Below are maximum gap near the Fermi level and substitution energy of 9 selenium-doped crystals that contain chlorine. All values come from r2SCAN calculations in GPAW 26.7.0.

<table>
<tr><th>crystal</th><th>crystal structure</th><th>defect</th><th>max. gap near the Fermi level (eV)</th><th>substitution energy (eV)</th></tr>
<tr><td>NaCl</td><td>rock salt</td><td>Se-doped, cell of 32 atoms</td><td>4.4</td><td>3.78</td></tr>
<tr><td>KFeCl4</td><td>P2_1/c</td><td>Se-doped, cell of 24 atoms</td><td>0.9</td><td>2.56</td></tr>
<tr><td>Ca3AsCl3</td><td>Pm-3m</td><td>Se-doped, cell of 28 atoms</td><td>2.3</td><td>2.51</td></tr>
<tr><td>Na3ClO</td><td>Pm-3m</td><td>Se-doped, cell of 40 atoms</td><td>2.7</td><td>2.47</td></tr>
<tr><td>MnH4Cl2O2</td><td>C2/m</td><td>Se-doped, cell of 36 atoms</td><td>1.5</td><td>2.44</td></tr>
<tr><td>Ca2AsCl</td><td>P3m1</td><td>Se-doped, cell of 36 atoms</td><td>2.1</td><td>1.84</td></tr>
<tr><td>Cu3TeS3Cl</td><td>R3m</td><td>Se-doped, cell of 32 atoms</td><td>0.8</td><td>1.72</td></tr>
<tr><td>CuCl</td><td>zinc blende</td><td>Se-doped, cell of 32 atoms</td><td>1.0</td><td>0.69</td></tr>
<tr><td>K4Na4AsPCl2</td><td>Pm</td><td>Se-doped, cell of 24 atoms</td><td>0.6</td><td>0.61</td></tr>
</table>

The substitution energy and the maximum gap near the Fermi level largely follow each other: a higher substitution energy usually comes with a larger maximum gap near the Fermi level. An exception: the substitution energy of Se-doped KFeCl4 is higher than that of Se-doped Ca2AsCl (2.56 eV against 1.84 eV), whereas its maximum gap near the Fermi level is smaller (0.9 eV against 2.1 eV). The 3 crystals that contain sodium have a mean maximum gap near the Fermi level of 2.6 eV, the others one of 1.4 eV. Defect energies are for neutral defects, with atoms exchanged with the pure elements.